# Computed maximum atomic spin moment and gap between filled and empty levels for a set of point defects in crystals that contain oxygen

With VASP, the maximum atomic spin moment and gap between filled and empty levels were computed at the r2SCAN+rVV10 level for 10 point defects in crystals that contain oxygen, which are collected in the following table. Relaxed structures from PBE served as input for the calculations reported here.

```
crystal	crystal structure	defect	max. spin moment of an atom (μB)	gap between filled and empty levels (eV)
Ba2ZrSnO6	Fm-3m	N-doped, cell of 40 atoms	0.54	0.00
HfSiGe2O8	P2	Ge vacancy (site 2 of 2), cell of 23 atoms	0.66	0.00
Si3GeO8	P2/m	12.5% N	0.60	1.42
TiSiO4	Cmmm	V-doped, cell of 24 atoms	0.89	0.84
LiTaO3	Cmcm	Ta-on-Li antisite, cell of 30 atoms	0.57	0.09
AlInO3	Imma	16.7% N	0.58	1.40
ZrHfTi2O8	Imm2	Ta-doped, cell of 36 atoms	0.28	0.00
Y2SiGeO7	Cm	Cl-doped, cell of 33 atoms	0.30	1.28
ZrHfO4	P-4m2	Zr vacancy, cell of 23 atoms	0.66	0.85
MgZnCdO3	Imm2	Cu-doped, cell of 30 atoms	0.65	0.66
```

When the crystals are ordered by gap between filled and empty levels, the values of the maximum atomic spin moment show no clear trend. The 3 crystals that contain zirconium have a mean gap between filled and empty levels of 0.28 eV, the remaining ones a mean of 0.81 eV.